Below are 13 selenium vacancies. We calculated their defect formation energy and maximum gap near the Fermi level with r2SCAN+D3(BJ), using VASP.

<table>
<tr><th>crystal</th><th>crystal structure</th><th>defect</th><th>defect formation energy (eV)</th><th>max. gap near the Fermi level (eV)</th></tr>
<tr><td>Hf5Se9S</td><td>P3m1</td><td>Se vacancy (site 5 of 9), cell of 44 atoms</td><td>4.186</td><td>0.54</td></tr>
<tr><td>HfSeS</td><td>P2_1/m</td><td>Se vacancy, cell of 23 atoms</td><td>3.943</td><td>1.52</td></tr>
<tr><td>W2Se3S</td><td>Pmn2_1</td><td>Se vacancy (site 2 of 3), cell of 23 atoms</td><td>3.117</td><td>0.72</td></tr>
<tr><td>Mo4Se7S</td><td>P3m1</td><td>Se vacancy (site 6 of 7), cell of 35 atoms</td><td>3.108</td><td>0.39</td></tr>
<tr><td>Ga8Se5S3</td><td>P3m1</td><td>Se vacancy (site 4 of 5), cell of 47 atoms</td><td>3.005</td><td>0.79</td></tr>
<tr><td>WMoSe2S2</td><td>P3m1</td><td>Se vacancy (site 1 of 4), cell of 35 atoms</td><td>2.927</td><td>0.32</td></tr>
<tr><td>Hf4TiSe10</td><td>P-3m1</td><td>Se vacancy (site 4 of 5), cell of 59 atoms</td><td>2.747</td><td>0.38</td></tr>
<tr><td>Mo2SeS3</td><td>Pm</td><td>Se vacancy, cell of 35 atoms</td><td>2.736</td><td>0.52</td></tr>
<tr><td>In4Se3S</td><td>P3m1</td><td>Se vacancy (site 3 of 3), cell of 31 atoms</td><td>2.630</td><td>0.63</td></tr>
<tr><td>GaInSe2</td><td>P3m1</td><td>Se vacancy (site 2 of 4), cell of 31 atoms</td><td>2.384</td><td>0.62</td></tr>
<tr><td>HfSnSe4</td><td>P-3m1</td><td>Se vacancy (next to 3 Sn), cell of 23 atoms</td><td>1.667</td><td>0.44</td></tr>
<tr><td>SiSe2</td><td>P2_1/c</td><td>Se vacancy (site 4 of 4), cell of 23 atoms</td><td>1.266</td><td>2.43</td></tr>
<tr><td>As2Se3</td><td>C2/m</td><td>Se vacancy (site 2 of 3), cell of 29 atoms</td><td>0.872</td><td>0.66</td></tr>
</table>

The maximum gap near the Fermi level is largest for the Se vacancy in SiSe2 (2.43 eV) and smallest for the Se vacancy in WMoSe2S2 (0.32 eV). Plot defect formation energy against maximum gap near the Fermi level for these crystals. The points show no clear pattern.

Defect energies here refer to the pure elements as the source and sink of atoms. The defects are neutral.